Below are 8 point defects in crystals that contain gallium with their outward shift of the neighbours, defect formation energy, gap between filled and empty levels and maximum shift of a host atom. I computed every value in GPAW 26.7.0 at the PBEsol level.

```
crystal,crystal structure,defect,mean outward shift of neighbours (Å),defect formation energy (eV),gap between filled and empty levels (eV),max. shift of a host atom (Å)
AlGaF6,P4/mmm,"Al-on-Ga antisite, cell of 32 atoms",-0.060,-3.7,5.23,0.063
GaAlAs2,Cm,"As-on-Ga antisite (site 3 of 3), cell of 36 atoms",0.118,1.9,0.09,0.126
GaInAs2,R3m,"As vacancy (next to 3 Ga and 1 In), cell of 27 atoms",-0.176,2.9,0.00,1.040
AlGa7As8,Pm,"As-on-Ga antisite (site 5 of 5), cell of 32 atoms",0.127,1.9,0.12,0.146
Ga6SbAs5,Cm,"Sb-on-As antisite (site 3 of 5), cell of 24 atoms",0.105,0.5,0.03,0.127
GaSb,I-4m2,"Sb vacancy, +3% biaxial strain in the (001) plane, cell of 31 atoms",-0.213,2.8,0.00,0.743
GaAl3As4,R3m,"Ga-on-Al antisite (site 1 of 3), −2% biaxial strain in the (0001) plane, cell of 32 atoms",0.007,0.3,1.08,0.007
Ga5SbAs4,Cm,"As-on-Ga antisite (site 5 of 5), cell of 30 atoms",0.100,1.6,0.45,0.154
```

Most crystals with a higher defect formation energy come out with a smaller gap between filled and empty levels. Compare the As-on-Ga antisite in AlGa7As8 with the Sb-on-As antisite in Ga6SbAs5. With 1.9 eV against 0.5 eV, the As-on-Ga antisite in AlGa7As8 has a higher defect formation energy, yet its gap between filled and empty levels of 0.12 eV is larger than the 0.03 eV of the Sb-on-As antisite in Ga6SbAs5. The defects are neutral, and their energies are for atoms exchanged with the pure elements.